### Computed band gap on the k-point mesh and net spin moment per atom for a set of crystals of space group C2/m

We calculated the band gap on the k-point mesh and net spin moment per atom of 9 crystals of space group C2/m at the PBE+U level with VASP. The values are listed in the table below. A gap below 0.1 eV counts as zero.

```
crystal      gap on the k-point mesh (eV)  net moment per atom (μB)
La2Mn2SnO9                           1.00                      0.43
K2Nb4Cr2O13                          0.64                      0.00
NaFeSe2O8                            1.97                      0.42
Cs4K2Mn2O5                           0.91                      0.00
MgV4Co3O12                           0.64                      0.15
KNi2O3                               0.22                      0.17
GdTiClO3                             3.16                      1.17
Rb2HfFe3F12                          3.14                      0.22
Mn4Co3O8                             1.13                      0.33
```

Averaged over the 3 crystals that contain potassium, the net spin moment per atom is 0.06 μB. For the other crystals the average is 0.45 μB. In most cases, a crystal whose net spin moment per atom is larger also has a band gap on the k-point mesh that is larger. La2Mn2SnO9 and Rb2HfFe3F12 provide a counterexample. The net spin moment per atom of La2Mn2SnO9 is larger (0.43 μB against 0.22 μB), but the band gap on the k-point mesh of La2Mn2SnO9 is smaller (1.00 eV against 3.14 eV). A comparison of KNi2O3 with Cs4K2Mn2O5 gives a further counter-example. Despite its larger net spin moment per atom (0.17 μB, against 0.00 μB for Cs4K2Mn2O5), KNi2O3 shows a band gap on the k-point mesh of 0.22 eV, which is smaller than the value of 0.91 eV obtained for Cs4K2Mn2O5.